Calculations with r2SCAN+rVV10, carried out in the unnamed plane-wave code, provided the maximum atomic spin moment and maximum gap near the Fermi level of the 13 point defects in crystals that contain oxygen given in the table. Structural relaxation was carried out with r2SCAN before the calculations reported here.

| crystal | crystal structure | defect | max. spin moment of an atom (μB) | max. gap near the Fermi level (eV) |
|---|---|---|---|---|
| MnAlO3 | P-1 | Sn-doped, cell of 30 atoms | 3.93 | 0.939 |
| Na2SO4 | Fddd | F-doped, cell of 28 atoms | 0.14 | 2.939 |
| ZrTiPb2O6 | P4mm | Al-doped, cell of 30 atoms | 0.27 | 2.887 |
| Ba2CoO4 | Pnma | Fe-doped, cell of 28 atoms | 2.91 | 0.419 |
| Li2CuWMoO8 | P1 | Li vacancy (site 1 of 2), cell of 25 atoms | 0.71 | 1.207 |
| Ba2LaRuO6 | P-1 | Mn-doped, cell of 40 atoms | 2.70 | 0.913 |
| AlCuO2 | P6_3/mmc | Br-doped, cell of 32 atoms | 0.18 | 0.966 |
| CuScO2 | P6_3/mmc | far pair of P dopants, cell of 32 atoms | 0.24 | 1.218 |
| Ta3VO10 | Amm2 | Mo-doped, cell of 42 atoms | 0.66 | 1.950 |
| Na2Be2O3 | P2_1/c | Hg-doped, cell of 28 atoms | 0.16 | 2.522 |
| Ba2I2O | Ibam | P-doped, cell of 50 atoms | 0.55 | 1.009 |
| MnHO2 | P2_1/c | Cl-doped, cell of 32 atoms | 3.89 | 0.711 |
| BaNi2As2O8 | R-3 | In-doped, cell of 52 atoms | 1.68 | 2.299 |

Of the crystals listed, F-doped Na2SO4 has the largest maximum gap near the Fermi level (2.939 eV) and Fe-doped Ba2CoO4 the smallest maximum gap near the Fermi level (0.419 eV). The maximum gaps near the Fermi level and maximum atomic spin moments in the table are broadly anticorrelated: crystals with a larger maximum gap near the Fermi level mostly show a smaller maximum atomic spin moment. One deviation from the trend is found when In-doped BaNi2As2O8 is compared with Br-doped AlCuO2: with a larger maximum gap near the Fermi level (2.299 eV against 0.966 eV), In-doped BaNi2As2O8 nevertheless has a maximum atomic spin moment that is larger (1.68 μB against 0.18 μB).